## Point defects in crystals that contain tantalum, density of states near the Fermi level and maximum shift of a host atom

The density of states near the Fermi level and maximum shift of a host atom in this table come from PBE calculations in VASP 6.6.1 and cover 10 point defects in crystals that contain tantalum.

\begin{tabular}{lrrrr}
\hline
crystal & crystal structure & defect & DOS within 0.4 eV of the Fermi level (states/eV per atom) & max. shift of a host atom (Å) \\
\hline
TaNb2Ru9 & P4/mmm & Ta-on-Nb antisite, cell of 24 atoms & 1.14 & 0.005 \\
Ta6CN2 & P-31m & C-on-N antisite, cell of 27 atoms & 0.33 & 0.018 \\
TaW & CsCl type & Ta-on-W antisite, cell of 32 atoms & 0.76 & 0.027 \\
Ta2W & P4/mmm & W vacancy, cell of 23 atoms & 0.98 & 0.041 \\
TaWMo2P4 & Cm & P vacancy (next to 3 Mo and 3 W), cell of 23 atoms & 0.55 & 0.072 \\
TaVC2 & R-3m & V vacancy, cell of 27 atoms & 0.39 & 0.097 \\
HfTaNbC3 & I4mm & C vacancy (next to 1 Hf, 1 Nb and 4 Ta), cell of 29 atoms & 0.31 & 0.126 \\
Ta3NbSi4C8 & P3m1 & Ta vacancy (site 1 of 3), cell of 47 atoms & 0.26 & 0.136 \\
Ti2TaAl11Ni2 & P4mm & Al vacancy (site 7 of 7), cell of 31 atoms & 0.42 & 0.149 \\
TaSiC2 & P3m1 & C-on-Si antisite (site 1 of 2), +1.5\% biaxial strain in the (0001) plane, cell of 32 atoms & 0.29 & 0.224 \\
\hline
\end{tabular}

Crystals with a higher density of states near the Fermi level mostly have a smaller maximum shift of a host atom, though not in every case. One exception is the P vacancy in TaWMo2P4: its density of states near the Fermi level is higher than that of the C-on-N antisite in Ta6CN2 (0.55 states/eV per atom against 0.33 states/eV per atom), yet its maximum shift of a host atom is larger (0.072 Å against 0.018 Å). I also found the Al vacancy in Ti2TaAl11Ni2 and the C vacancy in HfTaNbC3 going against it. With 0.42 states/eV per atom against 0.31 states/eV per atom, the Al vacancy in Ti2TaAl11Ni2 has a higher density of states near the Fermi level than the C vacancy in HfTaNbC3, while its maximum shift of a host atom of 0.149 Å is larger than that of the C vacancy in HfTaNbC3, which is 0.126 Å.